Calculation setup: PBE, code unnamed. The table gives density of states near the Fermi level, mean nearest-neighbour distance and density for 10 crystals that contain indium.

```
crystal              DOS within 0.2 eV of the Fermi level (states/eV per atom)  mean nearest-neighbour distance (Å)  density (g/cm³)
Mg3In (Cu3Au type)                                                        0.41                               3.1854              3.4
InHF (half-Heusler)                                                       0.56                               2.4264              5.1
InSn (Cmme)                                                               0.47                               3.2543              6.9
GaInSbAs (R3m)                                                            0.12                               2.6541              5.3
In4BiSbP2 (Cm)                                                            0.10                               2.6708              5.5
La4InSi4Sn (P4/m)                                                         0.46                               2.8258              5.9
YInPt2P (P4/nmm)                                                          0.69                               2.6626             10.4
In8AuSb (C222)                                                            0.48                               2.9156              7.5
Lu3InS4 (Pm-3m)                                                           0.33                               2.7540              7.6
Ga2InAu2 (P6_3/mmc)                                                       0.37                               2.7068             10.2
```

The density of states near the Fermi level of YInPt2P is the highest in the set (0.69 states/eV per atom), and that of In4BiSbP2 is the lowest (0.10 states/eV per atom). Knowing the density of a crystal here tells you little about its density of states near the Fermi level.